For 13 point defects in crystals that contain gallium I computed the change in volume per atom and distance to the site's neighbours with PBEsol in VASP 6.6.1. The table gives the results.

```
crystal    crystal structure                                                             defect  change in volume (%)  mean distance to neighbours (Å)
GaIn7Sb8               P-4m2                                                           12.5% Ge                  -2.7                           2.6168
Ga3SbAs2                  Cm                                                           5.56% Be                  -1.8                           2.3272
GaInO3                   R32                                         Zn-doped, cell of 40 atoms                  -1.1                           2.1370
Al2Ga3As5                 Cm                                          P-doped, cell of 30 atoms                  -0.8                           2.3814
GaSb                   I-4m2  Se-doped, +3% biaxial strain in the (001) plane, cell of 32 atoms                  -0.3                           2.6388
GaInN2                  P3m1                                          O-doped, cell of 36 atoms                   0.9                           2.1512
Ga3AlAs4                Pmm2                                         Ge-doped, cell of 32 atoms                   1.0                           2.5060
Ga2In5P7                Imm2                                         Sn-doped, cell of 28 atoms                   1.1                           2.5779
Ga3AlN4                 P3m1                                          O-doped, cell of 32 atoms                   1.2                           2.0072
GaAs             zinc blende                                         Sb-doped, cell of 32 atoms                   1.5                           2.5932
Ti3Ga               P6_3/mmc                                         Pb-doped, cell of 24 atoms                   2.5                           2.8868
AlGaIn4N6               P3m1                                          S-doped, cell of 36 atoms                   3.2                           2.4182
GaAlN2                  P3m1                                         Pb-doped, cell of 36 atoms                   3.4                           2.2363
```

The largest change in volume per atom I found is that of Pb-doped GaAlN2 (3.4 %). The smallest change in volume per atom is that of GaIn7Sb8 with 12.5% Ge (-2.7 %). In this table I see no clear relation between the distance to the site's neighbours and the change in volume per atom. The mean change in volume per atom is -1.6 % for the 3 crystals that contain antimony and 1.3 % for the remaining ones. GaIn7Sb8 with 12.5% Ge and Sb-doped GaAs have nearly the same distance to the site's neighbours (2.6168 Å and 2.5932 Å) but clearly different changes in volume per atom (-2.7 % and 1.5 %).